For 15 crystals of space group P-4m2, the volume per atom and density were calculated with SevenNet-l3i5 using SevenNet, and the results are collected in the table below. Of the quantities tabulated, only the mean atomic mass is obtained from the formula rather than calculated.

```
crystal         mean atomic mass (u)  volume per atom (Å³)  density (g/cm³)
LuTaO4                         69.99                11.160            10.41
Hf3NbO8                        63.03                11.309             9.25
Mg3Cu8Pd                       57.31                13.959             6.82
ZrSnTe4                       120.06                32.494             6.14
YGaN2                          46.66                15.030             5.16
Zr2CuSb3                      101.88                22.324             7.58
ScGaN2                         35.67                13.251             4.47
VFeNi3Pd3                      75.27                12.873             9.71
MgZn5O6                        37.27                12.361             5.01
Nb5Ga2W                        98.48                17.151             9.53
Ga2O3                          37.49                11.629             5.35
HgCdTe2                       142.05                36.692             6.43
Ba3Na2SrLi2H12                 28.58                13.572             3.50
AlGaIn2N4                      47.80                13.458             5.90
Li2MnCoP2                      31.62                13.397             3.92
```

Taken as a whole, the table suggests that a higher density usually accompanies a higher mean atomic mass. HgCdTe2 and LuTaO4 illustrate an exception: the mean atomic mass of HgCdTe2 (142.05 u) is higher than that of LuTaO4 (69.99 u), but the density of HgCdTe2 (6.43 g/cm³) is lower than that of LuTaO4 (10.41 g/cm³). Despite its heavier atoms, HgCdTe2 is less dense than LuTaO4, since its volume per atom of 36.692 Å³ exceeds the 11.160 Å³ of LuTaO4 by enough to outweigh the difference in mass. In the same way, although the mean atomic mass of ZrSnTe4 (120.06 u) is higher than that of Hf3NbO8 (63.03 u), the density of ZrSnTe4 (6.14 g/cm³) is lower than that of Hf3NbO8 (9.25 g/cm³). Volume per atom decides the comparison here. At 32.494 Å³ for ZrSnTe4 and 11.309 Å³ for Hf3NbO8, it more than offsets the heavier atoms of ZrSnTe4, which is why ZrSnTe4 is less dense.